## Crystals that contain hafnium: volume per atom, effective hole mass and band gap

For 9 crystals that contain hafnium, we collect here the volume per atom, effective hole mass and band gap as obtained from vdW-DF-cx calculations carried out in SIESTA. The mean atomic mass listed in the table follows from the formula alone and was not computed.

| crystal | structure | volume per atom (Å³) | hole mass (mₑ) | mean atomic mass (u) | band gap (eV) |
|---|---|---|---|---|---|
| HfPbN2 | P4/nmm | 16.100 | 0.24 | 103.43 | 0.645 |
| Rb2Hf2Au2PN3 | Fmm2 | 24.781 | 0.48 | 99.49 | 0.868 |
| CaHfN2 | P4/nmm | 15.599 | 0.56 | 61.65 | 1.674 |
| HfNiSi | half-Heusler | 15.856 | 0.72 | 88.42 | 0.759 |
| HfBN2Cl | I-4m2 | 13.412 | 0.95 | 50.55 | 2.818 |
| BaSrHfTiO6 | Pmmm | 13.245 | 1.21 | 54.73 | 2.356 |
| HfSiC2 | P6_3mc | 13.218 | 1.35 | 57.65 | 1.007 |
| Hf3TiO8 | I-42m | 10.861 | 1.55 | 59.28 | 3.368 |
| ZrHfTiSiO8 | Pmm2 | 17.625 | 2.10 | 39.47 | 3.061 |

In most cases, a crystal with a larger effective hole mass than another has a lower mean atomic mass. An example of an exception is provided by Hf3TiO8 and HfBN2Cl. The effective hole mass is larger for Hf3TiO8 (1.55 mₑ) than for HfBN2Cl (0.95 mₑ), but the mean atomic mass is higher for Hf3TiO8, at 59.28 u against 50.55 u. At one end of the range stands ZrHfTiSiO8, with an effective hole mass of 2.10 mₑ, and at the other HfPbN2, with 0.24 mₑ. Averaged over the 3 crystals that contain oxygen, the effective hole mass is 1.62 mₑ, while the remaining crystals average 0.72 mₑ.

Calculations of this kind do not show whether all of these crystals can be made, and some of them exist only on paper.